## Density and volume per atom for elemental crystals

The table holds calculated density and volume per atom. It covers 15 elemental crystals. The method is LDA, and the program is VASP.

```
crystal  structure  density (g/cm³)  volume per atom (Å³)
B             Fmmm              2.8                  6.51
B           P4/mmm              2.2                  8.18
Tc        P6_3/mmc             11.7                 13.79
Pd             hcp             12.4                 14.25
Ir          P6/mmm             22.2                 14.36
Si            P6mm              3.2                 14.56
Pd           Pm-3m             10.8                 16.38
Si        P6_3/mmc              2.4                 19.70
S           P3_221              2.5                 21.18
Mg        P6_3/mmc              1.9                 21.48
Zr             fcc              7.0                 21.56
Zr        P6_3/mmc              7.0                 21.76
Te          P6/mmm              7.8                 27.07
Tl             fcc             12.5                 27.22
Sn        P6_3/mmc              5.8                 33.97
```

The volume per atom ranges from 6.51 Å³ for B (Fmmm) to 33.97 Å³ for Sn. Knowing the density of a crystal here says little about its volume per atom. Each density follows from two numbers. These are the mean atomic mass in u and the volume per atom in Å³. The ratio of the two, times 1.6605, is the density in g/cm³.